**Minimum direct gaps of crystals that contain oxygen**

Below are the minimum direct gaps of 10 crystals that contain oxygen. They were calculated with PBE+D4. The program was CP2K. Before these calculations, the structures were relaxed with another method. That method was PBE. The mean atomic mass is not a result of the calculations. It follows from the formula of each crystal.

| crystal | mean atomic mass (u) | minimum direct gap (eV) |
|---|---|---|
| AlGaO3 (R-3) | 28.9 | 3.85 |
| BiSbO4 (Cmmm) | 65.8 | 1.66 |
| Na2ZnSi2O6 (Fdd2) | 24.0 | 3.85 |
| Li2CO3 (C2/m) | 12.3 | 4.71 |
| Hg3Cl2O2 (P2_1/c) | 100.7 | 0.35 |
| Cs2Na2Sb2O5 (Cm) | 57.8 | 2.85 |
| Cu7AgO4 (C2/m) | 51.4 | 0.44 |
| Zn5CdO6 (P31m) | 44.6 | 0.43 |
| MgZn3O4 (P-43m) | 35.6 | 1.24 |
| Na3AuO2 (R-3c) | 49.7 | 2.32 |

In most cases, the crystal with the higher mean atomic mass has the smaller minimum direct gap. BiSbO4 and Zn5CdO6 go against this tendency. The mean atomic mass of BiSbO4 is higher, at 65.8 u against 44.6 u. Yet its minimum direct gap is larger, at 1.66 eV against 0.43 eV. The minimum direct gap ranges from 0.35 eV for Hg3Cl2O2 to 4.71 eV for Li2CO3.